# Point defects in crystals that contain hafnium: maximum shift of a host atom, defect formation energy, outward shift of the neighbours and density of states near the Fermi level

What follows is a table of 9 point defects in crystals that contain hafnium, each given with its maximum shift of a host atom, defect formation energy, outward shift of the neighbours and density of states near the Fermi level. None of these figures was measured: they come from calculations with PBE, carried out in Quantum ESPRESSO.

| crystal | crystal structure | defect | max. shift of a host atom (Å) | defect formation energy (eV) | mean outward shift of neighbours (Å) | DOS within 0.4 eV of the Fermi level (states/eV per atom) |
|---|---|---|---|---|---|---|
| Zr2HfCN2 | P3m1 | Hf vacancy, cell of 23 atoms | 0.1 | 5.1 | 0.11 | 0.2 |
| Hf3TaNb2C6 | P-3m1 | Hf vacancy (site 2 of 2), cell of 35 atoms | 0.1 | 6.6 | 0.07 | 0.3 |
| Hf2Ti2CN3 | Pmm2 | Hf vacancy (site 1 of 2), cell of 31 atoms | 0.2 | 4.4 | 0.06 | 0.3 |
| HfTiC2 | R-3m | Hf-on-Ti antisite, cell of 28 atoms | 0.0 | −0.1 | 0.04 | 0.2 |
| HfTi2NbN4 | P3m1 | Hf-on-Ti antisite (site 2 of 2), cell of 32 atoms | 0.0 | −0.1 | 0.04 | 0.4 |
| HfTi2N3 | Immm | Hf-on-Ti antisite, cell of 30 atoms | 0.1 | 0.1 | 0.03 | 0.4 |
| HfTiW4 | F-43m | Ti vacancy, cell of 23 atoms | 0.0 | 5.7 | 0.01 | 0.7 |
| ZrHfW4 | F-43m | Zr-on-Hf antisite, cell of 24 atoms | 0.0 | 0.1 | 0.00 | 0.5 |
| HfRh3 | Cu3Au type | Rh vacancy, cell of 31 atoms | 0.0 | 2.5 | −0.01 | 1.0 |

A mean density of states near the Fermi level of 0.2 states/eV per atom is found for the 4 entries that contain carbon, compared with 0.6 states/eV per atom for the rest. As a rule, though not without exceptions, the outward shift of the neighbours falls as the density of states near the Fermi level rises. The tendency does not hold everywhere. For the Hf vacancy in Hf3TaNb2C6, the density of states near the Fermi level is 0.3 states/eV per atom, above the 0.2 states/eV per atom of the Hf-on-Ti antisite in HfTiC2, but the outward shift of the neighbours of the Hf vacancy in Hf3TaNb2C6, 0.07 Å, is larger than that of the Hf-on-Ti antisite in HfTiC2, 0.04 Å.

The defect energies apply to neutral defects, with atoms exchanged with the pure elements.